Results for single layers that contain tellurium: work function and mean nearest-neighbour distance

All values below come from PBE calculations in GPAW 26.7.0 and give the work function and mean nearest-neighbour distance of 11 single layers that contain tellurium.

```
crystal        work function (eV)  mean nearest-neighbour distance (Å)
Cd4Te3Se                     4.76                               2.8903
Ga2TeSe2                     5.31                               2.6223
CoTe2                        4.92                               2.5488
Hf4Te3Se5                    4.89                               2.7339
Zr2Hf2Te3SeS4                5.05                               2.6496
WMo3Te8                      4.53                               2.7438
FeTe                         4.27                               2.5698
GaSbTeSe2                    5.36                               2.7536
TaBiTe2Se2                   5.20                               2.6956
Hf2Te3Se                     4.77                               2.7894
GeTe2                        4.26                               2.6292
```

The work function and the mean nearest-neighbour distance show no clear relation here. The largest mean nearest-neighbour distance belongs to Cd4Te3Se (2.8903 Å), the smallest to CoTe2 (2.5488 Å).